# Table of change in volume per atom and gap between filled and empty levels for selenium-doped crystals that contain silicon

What follows is a table of change in volume per atom and gap between filled and empty levels for 9 selenium-doped crystals that contain silicon, computed with VASP at the r2SCAN level.

```
crystal  crystal structure                      defect  change in volume (%)  gap between filled and empty levels (eV)
SiC                 P6_3mc  Se-doped, cell of 32 atoms                 2.914                                      0.00
SrSiO3                 P-1  Se-doped, cell of 30 atoms                 8.565                                      4.66
SiN2                  Pa-3  Se-doped, cell of 24 atoms                 9.179                                      0.81
ZrSiS               P4/nmm  Se-doped, cell of 24 atoms                 1.191                                      0.00
Si5GeN8                 Pm  Se-doped, cell of 28 atoms                 5.513                                      0.00
SiO2                P6_322  Se-doped, cell of 36 atoms                 0.146                                      3.74
Si                P6_3/mmc  Se-doped, cell of 36 atoms                 0.723                                      0.04
BeSiAs2              I-42d  Se-doped, cell of 32 atoms                -0.011                                      0.00
Si5SnN8                 Pm  Se-doped, cell of 28 atoms                 0.130                                      0.45
```

There is no evident connection between the change in volume per atom and the gap between filled and empty levels of the crystals listed here.